**Calculated maximum gap near the Fermi level and maximum atomic spin moment of point defects in crystals that contain tin**

Below are the maximum gap near the Fermi level and maximum atomic spin moment of 12 point defects in crystals that contain tin. None of these numbers comes from experiment. They were all calculated in VASP 6.6.1 at the PBEsol level. The structures used here were not relaxed with the same method. They had been relaxed with PBE first.

\begin{tabular}{lrrrr}
\hline
crystal & crystal structure & defect & max. gap near the Fermi level (eV) & max. spin moment of an atom (μB) \\
\hline
SiSnC2 & P3m1 & 11.1\% Bi & 0.7 & 0.23 \\
GeSn3O8 & Cmmm & Sn vacancy (site 2 of 2), cell of 23 atoms & 0.9 & 0.47 \\
GeSnO4 & Cmmm & F interstitial, cell of 25 atoms & 0.9 & 0.58 \\
Mg2SiSnN4 & I-4 & Si vacancy, cell of 39 atoms & 1.0 & 0.54 \\
PtSn2Se2S4 & – & Sb-doped, sheet, cell of 27 atoms & 1.0 & 0.13 \\
SnSiO4 & C222\_1 & N-doped, cell of 24 atoms & 1.4 & 0.56 \\
LiInSnO4 & Pmc2\_1 & Li vacancy, cell of 27 atoms & 1.6 & 0.41 \\
SnO2 & P3\_121 & 11.1\% Ga & 1.7 & 0.19 \\
Si4GeSnN8 & Pm & Si vacancy (site 1 of 4), cell of 27 atoms & 1.7 & 0.58 \\
Mg2GeSnO6 & R3 & Sn vacancy, cell of 39 atoms & 2.0 & 0.50 \\
Rb2CaSnCl6 & R3 & Cl vacancy (site 1 of 2), cell of 29 atoms & 2.3 & 0.32 \\
Hf2SiSnO8 & I-4m2 & Ga-doped, cell of 48 atoms & 3.1 & 0.10 \\
\hline
\end{tabular}

Which crystal has the largest maximum gap near the Fermi level? It is Ga-doped Hf2SiSnO8, at 3.1 eV. The smallest belongs to SiSnC2 with 11.1% Bi, at 0.7 eV. Look at the maximum atomic spin moment and maximum gap near the Fermi level columns side by side. No clear trend appears in this set.